Listed below are 9 crystals that contain vanadium and their density, bulk modulus and longitudinal speed of sound, each computed in UPET with PET-OMat-S.

| crystal | structure | density (g/cm³) | bulk modulus (GPa) | longitudinal speed of sound (km/s) |
|---|---|---|---|---|
| ZrVMnOs | F-43m | 10.779 | 207.1 | 5.4 |
| VCoNi3Mo | C2 | 8.952 | 214.0 | 6.1 |
| V3Fe3Co2 | P-4m2 | 7.681 | 193.0 | 6.2 |
| Zr2Hf2NbVN6 | P3m1 | 9.402 | 244.2 | 6.6 |
| HfTaVC3 | P3m1 | 11.343 | 266.7 | 6.7 |
| Nb2V2Si4As3P | I4mm | 5.971 | 154.9 | 7.0 |
| ScVSi2 | Pmc2_1 | 4.102 | 126.3 | 7.6 |
| VO2 | P2_1/c | 4.737 | 214.5 | 8.5 |
| Ti2VCN2 | P-3m1 | 5.440 | 271.3 | 9.7 |

When the crystals are compared in pairs, the one with the higher density usually has the lower longitudinal speed of sound. This does not hold for HfTaVC3 compared with VCoNi3Mo. With a higher density, 11.343 g/cm³ versus 8.952 g/cm³, HfTaVC3 nonetheless has a higher longitudinal speed of sound, 6.7 km/s versus 6.1 km/s. The longitudinal speeds of sound range from 5.4 km/s for ZrVMnOs to 9.7 km/s for Ti2VCN2.